# Results for sheets that contain lead: electron affinity, band gap and ionisation energy

Using GPAW 26.7.0 at the LDA level, we obtain the electron affinity, band gap and ionisation energy of 12 sheets that contain lead, listed in the table. A relaxation with rev-vdW-DF2 precedes these calculations and fixes the structures.

```
crystal,form,electron affinity (eV),band gap (eV),ionisation energy (eV)
GePbPBr,2 layers,4.949,0.52,5.47
PbBi2Te4,"parallel, Te over Bi",4.683,0.67,5.35
PbBr2,3 layers,4.674,2.42,7.05
SnPbBr4,2 layers,4.670,2.04,6.71
PbCl2,"parallel, Cl over a deeper Cl",4.439,2.68,7.12
PbI2,4 layers,3.911,2.16,6.07
CdPbBr4,single layer,3.850,2.98,6.83
PbSe,2 layers,3.757,0.96,4.71
Sn2PbO3,2 layers,3.337,1.36,4.70
PbHClO,2 layers,3.239,2.72,5.96
MgPbO2,4 layers,2.642,1.93,4.57
BaSn2PbF8,single layer,1.956,4.35,6.31
```

Sorting by ionisation energy, we find that the band gap mostly rises along with it. A comparison of GePbPBr and MgPbO2 runs against this tendency. GePbPBr has the higher ionisation energy of the two (5.47 eV against 4.57 eV), while its band gap (0.52 eV) is smaller than that of MgPbO2 (1.93 eV).